Listing of density, Young's modulus and Poisson's ratio for crystals that contain antimony

The table lists density, Young's modulus and Poisson's ratio for 9 crystals that contain antimony, calculated with PBE in SIESTA.

```
crystal        structure  density (g/cm³)  Young's modulus (GPa)  Poisson's ratio
Al3SbAs2            P3m1            3.765                  89.47            0.253
Na3SbSe2S2          Fmm2            3.272                  17.47            0.269
AlSb         zinc blende            4.041                  73.12            0.251
Na3SbSe4           I-43m            3.825                  20.81            0.318
MgGeSbN             P3m1            4.439                  58.67            0.302
InAlSb2              R3m            4.790                  60.92            0.264
AlIn2Sb3           I-4m2            4.967                  56.57            0.269
HgSb4             P2_1/c            6.775                  25.91            0.297
Ga3InSb2As2         Amm2            5.158                  72.68            0.249
```

Across the table, Young's moduli and Poisson's ratios mostly move in opposite directions. Compare MgGeSbN with Na3SbSe2S2: the Young's modulus of MgGeSbN is higher at 58.67 GPa (against 17.47 GPa), but its Poisson's ratio of 0.302 is higher than the 0.269 of Na3SbSe2S2. The mean Poisson's ratio is 0.259 for the 4 crystals that contain aluminium and 0.287 for all others.

Densities from PBE tend to be slightly low, because the method usually gives slightly larger volumes than measured.